### Crystals of space group P312 that contain oxygen: effective electron mass and lattice parameter c

Calculated with PBE in CP2K 2026.2: effective electron mass and lattice parameter c of 7 crystals of space group P312 that contain oxygen.

| crystal | electron mass (mₑ) | c (Å) |
|---|---|---|
| LiNiClO6 | 2.02 | 4.76 |
| CaHfMoO6 | 1.73 | 5.02 |
| CaZrMoO6 | 2.01 | 5.02 |
| CaMoSnO6 | 0.74 | 5.05 |
| PbBiSbO6 | 0.41 | 5.39 |
| PbSbPO6 | 0.37 | 5.47 |
| PbSbAsO6 | 0.35 | 5.49 |

The table shows a tendency: a larger lattice parameter c goes mostly with a smaller effective electron mass. These results say nothing about whether each crystal can be made. A few exist only on paper.